Crystals that contain cobalt: maximum atomic spin moment and volume per atom

This table collects calculated maximum atomic spin moment and volume per atom for 11 crystals that contain cobalt, obtained with PBE as implemented in VASP 6.6.1. Whether every crystal listed here can actually be made is not something these calculations reveal, and some are known only on paper.

| crystal | structure | max. spin moment of an atom (μB) | volume per atom (Å³) |
|---|---|---|---|
| Ga3Co20C6 | Fm-3m | 1.16 | 9.6 |
| CoNi4SiB2 | I4/mcm | 0.00 | 9.5 |
| Al4Co2NiPt | Amm2 | 0.81 | 12.6 |
| Li8CoS6 | P6_3cm | 2.40 | 17.8 |
| Na5CoSO2 | P4/mmm | 1.76 | 19.1 |
| TaCo6W | P4/mmm | 0.25 | 11.8 |
| V12In3Co8C6 | Fm-3m | 0.00 | 11.2 |
| AlCo4Si4 | P4/mmm | 0.13 | 11.7 |
| Cd2Co3Ni3C2 | P4mm | 0.38 | 11.4 |
| HfZn5GaCo6 | P-6m2 | 1.24 | 13.4 |
| Al7Cd3Co3 | P6_3/mmc | 0.26 | 15.8 |

Where the volume per atom is larger, the maximum atomic spin moment is in most cases larger too. One case against the tendency: TaCo6W, with a larger volume per atom than Ga3Co20C6 (11.8 Å³ against 9.6 Å³), has a maximum atomic spin moment of 0.25 μB, which is smaller than the 1.16 μB of Ga3Co20C6. A further exception is found for Al7Cd3Co3 and Al4Co2NiPt: Al7Cd3Co3 has the larger volume per atom (15.8 Å³ against 12.6 Å³), yet its maximum atomic spin moment is smaller, at 0.26 μB compared with 0.81 μB for Al4Co2NiPt.